### Computed band gaps for a set of crystals that contain oxygen

The band gaps given below for 14 crystals that contain oxygen were obtained from r2SCAN+rVV10 calculations performed with VASP. We note that the mean atomic mass follows from the composition and was not computed.

```
crystal    structure  band gap (eV)  mean atomic mass (u)
HfIn4SiO6         C2           0.00                    63
Mg3PbO4           Pm           1.81                    43
SrO        rock salt           3.70                    52
Al2O3           Pnnm           4.08                    20
Li2O           Pn-3m           3.27                    10
Zr3O          P6_322           0.00                    72
SiO2             R32           6.21                    20
TlSbO2          R-3m           0.00                    90
SiO2          rutile           6.56                    20
Ge2SnO3         Cmmm           0.00                    52
SnO2          rutile           1.77                    50
ZrO2        P4_2/nmc           4.59                    41
SnO        NiAs type           0.00                    67
TiO2        I4_1/amd           2.53                    27
```

Crystals with a larger band gap generally have a lower mean atomic mass, although the trend is not without exceptions. ZrO2 and Li2O depart from this trend: ZrO2 has the larger band gap (4.59 eV against 3.27 eV), yet its mean atomic mass is higher (41 u against 10 u).

The same departure from the trend is seen for SrO and Mg3PbO4: the band gap is larger for SrO (3.70 eV) than for Mg3PbO4 (1.81 eV), but the mean atomic mass of SrO (52 u) is higher than that of Mg3PbO4 (43 u). The mean band gap is 0.59 eV for the 3 crystals that contain tin and 2.98 eV for those that do not.